## A table of change in volume per atom and distance to the site's neighbours for point defects in crystals that contain tellurium

Calculated values of change in volume per atom and distance to the site's neighbours for 14 point defects in crystals that contain tellurium are collected in the table. All calculations used SevenNet-0+D3(BJ) and were run in SevenNet.

```
crystal     crystal structure                                                                 defect  change in volume (%)  mean distance to neighbours (Å)
GaInTeSe                  R3m                                                                 25% Pb                   6.0                           2.8512
MoTeSe                   Pmma                                             Bi-doped, cell of 24 atoms                   3.4                           2.9133
GaCuTe2                 I-42d                                                                 25% Ge                   0.8                           2.6861
BaCd2TeC                 P3m1                                              I-doped, cell of 30 atoms                   0.6                           3.3756
InCuTe2                 I-42d                                             Bi-doped, cell of 32 atoms                   0.5                           2.7483
Te                         C2  Sb-doped, +1.5% biaxial strain in the (11-20) plane, cell of 24 atoms                   0.4                           3.1013
W2TeSe3                  P3m1                                              I-doped, cell of 24 atoms                  -0.1                           2.7351
CdAg2GeTe4              I-42m                                             Ga-doped, cell of 32 atoms                  -0.1                           2.6265
W4TeS7                   P3m1                                              P-doped, cell of 36 atoms                  -0.3                           2.4425
Bi6TeSe5                 P3m1                                              S-doped, cell of 36 atoms                  -0.4                           2.7609
BiSb3Te4S2                R3m                                              P-doped, cell of 30 atoms                  -0.4                           2.7931
Bi3SbTe5Se                 P1                                             Sn-doped, cell of 30 atoms                  -0.7                           3.0861
Bi2TeSe                  P3m1                                              S-doped, cell of 36 atoms                  -1.4                           3.0421
Sb2Te3                   R-3m                                             Ag-doped, cell of 35 atoms                  -1.5                           2.9843
```

Among these crystals, the distance to the site's neighbours is largest for I-doped BaCd2TeC (3.3756 Å) and smallest for P-doped W4TeS7 (2.4425 Å). Knowing the distance to the site's neighbours of a crystal in this set says little about its change in volume per atom.